## Formation energy and minimum direct gap of crystals that contain aluminium

For each of 11 crystals that contain aluminium, the formation energy and minimum direct gap were calculated using r2SCAN as implemented in the unnamed plane-wave code, and the results are collected in the following table.

| crystal | formation energy (eV/atom) | minimum direct gap (eV) |
|---|---|---|
| AlGaIn2S6 (Cm) | -0.8630 | 1.9 |
| Al2In2AsP3 (Amm2) | -0.5302 | 1.9 |
| AlGaIn2S6 (P-6m2) | -0.8064 | 0.8 |
| AlGa4N5 (R3m) | -0.8362 | 2.5 |
| Al3Ga5N8 (P3m1) | -1.0145 | 3.0 |
| Al5AsP3N (R3m) | -0.6570 | 0.4 |
| ScAl2InN4 (P-42m) | -1.2146 | 3.0 |
| CaAlAsO (P6_3mc) | -2.0777 | 3.0 |
| AlGa2InSb4 (Amm2) | -0.2273 | 0.4 |
| Sc4AlInN6 (Pm) | -1.6048 | 1.3 |
| AlGaO3 (Cm) | -2.6780 | 4.2 |

There is a general tendency for the formation energy to decrease as the minimum direct gap increases. AlGa4N5 and Sc4AlInN6 depart from this trend: AlGa4N5 has the larger minimum direct gap (2.5 eV against 1.3 eV), yet its formation energy is higher (-0.8362 eV/atom against -1.6048 eV/atom). A mean minimum direct gap of 1.6 eV is found for the 6 crystals that contain indium, and a mean of 2.6 eV for all others.